The table below lists longitudinal speed of sound and minimum direct gap for 10 crystals of four elements, all calculated with HSE06 in the unnamed code.

```
crystal,structure,longitudinal speed of sound (km/s),minimum direct gap (eV)
YAlCO,P6_3mc,8.3,3.1
Ca2AuBrO2,R-3m,4.1,4.1
La4TeSO4,Cmmm,4.3,3.4
TiMnIrGe,F-43m,6.1,2.0
Ca2ScBiO6,R-3,6.5,4.3
TaNbGa2O8,P2,6.9,5.1
MgSn3C4N8,R-3m,5.2,2.7
Ga2CuPS2,I-4m2,5.7,1.6
AlGaAu2O4,R-3m,5.3,2.6
InSb2BrO4,P4/mmm,4.5,2.6
```

Of all the crystals listed, YAlCO has the highest longitudinal speed of sound (8.3 km/s) and Ca2AuBrO2 the lowest (4.1 km/s). Knowing the longitudinal speed of sound of a crystal here tells you little about its minimum direct gap.